# On the density, basal-plane Drude plasma energy and formation energy of crystals that contain tantalum

The table below lists the density, basal-plane Drude plasma energy and formation energy of 9 crystals that contain tantalum. All values were calculated with PBEsol in VASP 6.6.1.

<table>
<tr><th>crystal</th><th>structure</th><th>density (g/cm³)</th><th>basal-plane Drude plasma energy (eV)</th><th>formation energy (eV/atom)</th></tr>
<tr><td>TaW</td><td>P4/nmm</td><td>18.272</td><td>7.77</td><td>−0.0798</td></tr>
<tr><td>TiTa3</td><td>R-3m</td><td>14.131</td><td>6.99</td><td>0.0362</td></tr>
<tr><td>Ta2Mo3</td><td>R-3m</td><td>13.338</td><td>6.84</td><td>−0.1714</td></tr>
<tr><td>TiTaCu</td><td>P4/nmm</td><td>10.681</td><td>5.94</td><td>−0.0707</td></tr>
<tr><td>TaPbSe2</td><td>P-6m2</td><td>9.550</td><td>5.05</td><td>−0.6815</td></tr>
<tr><td>HfTaN2</td><td>R3m</td><td>11.734</td><td>4.93</td><td>−1.2182</td></tr>
<tr><td>Ta2NbCN2</td><td>P-6m2</td><td>12.627</td><td>4.62</td><td>−1.0277</td></tr>
<tr><td>Ta2B</td><td>I4/mcm</td><td>15.413</td><td>3.84</td><td>−0.5577</td></tr>
<tr><td>TiTaMoP3</td><td>P3m1</td><td>7.806</td><td>1.74</td><td>−0.9704</td></tr>
</table>

The formation energy broadly follows the basal-plane Drude plasma energy. Compare HfTaN2 with Ta2B. The basal-plane Drude plasma energy is 4.93 eV for HfTaN2 and 3.84 eV for Ta2B. The formation energy, however, is −1.2182 eV/atom for HfTaN2 and −0.5577 eV/atom for Ta2B, so it is lower for HfTaN2. Among these crystals, TaW reaches the highest basal-plane Drude plasma energy. The crystal with the lowest basal-plane Drude plasma energy is TiTaMoP3.